# Computed values for crystals of four elements: minimum optical phonon frequency and maximum zone-centre phonon frequency without LO shift

Calculated minimum optical phonon frequency and maximum zone-centre phonon frequency without LO shift are given for 13 crystals of four elements. The calculations were done with PET-MAD-S 1.6 in UPET 0.3.1. The mean atomic mass is not a result of the calculations. It follows from the formula.

| crystal | structure | min. optical phonon at Γ (cm⁻¹) | mean atomic mass (u) | max. phonon at Γ, no LO shift (cm⁻¹) |
|---|---|---|---|---|
| Zn3Cd2Te4Se | Imm2 | 31.8 | 101.03 | 200 |
| Mg2HgTe2Se | I-4m2 | 29.8 | 97.23 | 289 |
| MgZnHgS3 | P3m1 | -87.6 | 64.41 | 312 |
| GaInSbP | R3m | 51.5 | 84.32 | 330 |
| AlInBiP | Pmm2 | 55.8 | 95.44 | 361 |
| Al3InCd2Se8 | C2 | 39.7 | 75.17 | 383 |
| ZnBeSn2As4 | I-4 | 80.4 | 76.44 | 498 |
| Al2InBAs4 | Pm | 70.3 | 59.91 | 565 |
| Ta2NbV2C5 | Cm | 71.9 | 61.67 | 709 |
| AlGaAg2O4 | P-3m1 | 38.7 | 47.06 | 741 |
| ZrSi2Ge3N8 | Pm | 74.6 | 34.10 | 1011 |
| Ba2Hf2H3N3 | P-4m2 | 81.2 | 67.67 | 1148 |
| CsKH2F4 | I422 | -27.3 | 31.25 | 1497 |

At the top of the range in maximum zone-centre phonon frequency without LO shift stands CsKH2F4, with 1497 cm⁻¹. At the bottom stands Zn3Cd2Te4Se, with 200 cm⁻¹. A tendency is seen between mean atomic mass and maximum zone-centre phonon frequency without LO shift. Where the mean atomic mass is higher, the maximum zone-centre phonon frequency without LO shift is mostly lower. Against this tendency, the maximum zone-centre phonon frequency without LO shift of ZnBeSn2As4 (498 cm⁻¹) is higher than that of MgZnHgS3 (312 cm⁻¹), although ZnBeSn2As4 has a higher mean atomic mass (76.44 u against 64.41 u). Of these crystals, 3 contain selenium. Their mean maximum zone-centre phonon frequency without LO shift is 291 cm⁻¹. For the others, it is 717 cm⁻¹. By convention, an imaginary phonon frequency is written here as a negative number. Any structure with such a frequency is taken to be unstable in this form.